Band gap, ionisation energy and electron affinity of films that contain magnesium

For 14 films that contain magnesium, the band gap, ionisation energy and electron affinity were computed at the PBE0@PBE level with GPAW. The results are collected in the table. All crystal structures had first been relaxed with PBEsol before the values were calculated.

```json
[
  {"crystal": "Mg6Te5Se(10-10)", "crystal structure": "P-3m1", "film": "10.7 Å", "band gap (eV)": 1.535, "ionisation energy (eV)": 5.675, "electron affinity (eV)": 4.140},
  {"crystal": "MgZn4S5(100)", "crystal structure": "I-4", "film": "4.3 Å", "band gap (eV)": 3.994, "ionisation energy (eV)": 7.547, "electron affinity (eV)": 3.553},
  {"crystal": "MgCdSe2(110)", "crystal structure": "I-42d", "film": "6.4 Å", "band gap (eV)": 3.652, "ionisation energy (eV)": 6.855, "electron affinity (eV)": 3.204},
  {"crystal": "MgCdS2(11-20)", "crystal structure": "P3m1", "film": "6.1 Å", "band gap (eV)": 4.288, "ionisation energy (eV)": 7.269, "electron affinity (eV)": 2.981},
  {"crystal": "MgS(10-10)", "crystal structure": "P6_3mc", "film": "10.4 Å", "band gap (eV)": 4.248, "ionisation energy (eV)": 7.219, "electron affinity (eV)": 2.971},
  {"crystal": "MgZnSe2(11-20)", "crystal structure": "P3m1", "film": "6.1 Å", "band gap (eV)": 4.198, "ionisation energy (eV)": 7.017, "electron affinity (eV)": 2.818},
  {"crystal": "MgZn2SeS2(11-20)", "crystal structure": "P3m1", "film": "5.9 Å", "band gap (eV)": 4.304, "ionisation energy (eV)": 7.068, "electron affinity (eV)": 2.764},
  {"crystal": "Mg2Zn2SeS3(11-20)", "crystal structure": "P3m1", "film": "9.8 Å", "band gap (eV)": 4.301, "ionisation energy (eV)": 7.036, "electron affinity (eV)": 2.735},
  {"crystal": "MgZnO2(001)", "crystal structure": "I4_1/amd", "film": "4.3 Å", "band gap (eV)": 3.684, "ionisation energy (eV)": 6.303, "electron affinity (eV)": 2.619},
  {"crystal": "Mg2CdO3(110)", "crystal structure": "I4/mmm", "film": "4.4 Å", "band gap (eV)": 3.517, "ionisation energy (eV)": 6.093, "electron affinity (eV)": 2.576},
  {"crystal": "MgWO4(110)", "crystal structure": "I4_1/amd", "film": "7.1 Å", "band gap (eV)": 6.280, "ionisation energy (eV)": 8.791, "electron affinity (eV)": 2.512},
  {"crystal": "Mg2ZnGeO4(110)", "crystal structure": "–", "film": "8 Å, Ge at the surface", "band gap (eV)": 3.678, "ionisation energy (eV)": 5.462, "electron affinity (eV)": 1.783},
  {"crystal": "Sr2MgH6(10-10)", "crystal structure": "P-3m1", "film": "9.4 Å", "band gap (eV)": 3.074, "ionisation energy (eV)": 3.822, "electron affinity (eV)": 0.749},
  {"crystal": "CsMgCl3(10-10)", "crystal structure": "P6_3/mmc", "film": "12.5 Å", "band gap (eV)": 7.157, "ionisation energy (eV)": 7.636, "electron affinity (eV)": 0.479}
]
```

The electron affinity ranges from 0.479 eV for CsMgCl3(10-10) to 4.140 eV for Mg6Te5Se(10-10). Within this set of crystals, the band gap shows no evident dependence on the electron affinity.